Films with (100) faces that contain arsenic: mean nearest-neighbour distance and minimum direct gap

The table lists the mean nearest-neighbour distance and minimum direct gap of 12 films with (100) faces that contain arsenic, calculated with PBE in VASP.

| crystal | crystal structure | film | mean nearest-neighbour distance (Å) | minimum direct gap (eV) |
|---|---|---|---|---|
| Ga6AsP5(100) | C2 | 17.6 Å | 2.3788 | 1.06 |
| B3AsN2(100) | Imm2 | 5.7 Å | 1.5347 | 2.88 |
| In3SbAsP(100) | Imm2 | 4.4 Å | 2.6093 | 0.96 |
| KMgAs(100) | P4/nmm | 6.9 Å | 2.9154 | 0.74 |
| Al2Ga3As3P2(100) | Imm2 | 8.0 Å | 2.3921 | 1.23 |
| Al3Ga2Sb4As(100) | Imm2 | 8.7 Å | 2.6223 | 0.60 |
| Al3Ga2As5(100) | Imm2 | 8.1 Å | 2.4619 | 1.17 |
| In5Sb3As2(100) | I-4m2 | 6.9 Å | 2.7615 | 0.46 |
| Al3SbAs2(100) | I-4m2 | 8.3 Å | 2.5023 | 1.24 |
| Al5As2P3(100) | Imm2 | 5.9 Å | 2.3799 | 0.55 |
| Ga5Sb2As2P(100) | Imm2 | 8.3 Å | 2.4765 | 0.97 |
| Al5As4P(100) | Imm2 | 4.0 Å | 2.3767 | 2.06 |

- As a tendency, the mean nearest-neighbour distance is smaller where the minimum direct gap is larger.
- Al3SbAs2(100) and Al5As2P3(100) go against it. Although the minimum direct gap of Al3SbAs2(100) (1.24 eV) is larger than that of Al5As2P3(100) (0.55 eV), its mean nearest-neighbour distance (2.5023 Å) is larger than the 2.3799 Å of Al5As2P3(100).
- The largest mean nearest-neighbour distance belongs to KMgAs(100), at 2.9154 Å, and the smallest mean nearest-neighbour distance to B3AsN2(100), at 1.5347 Å.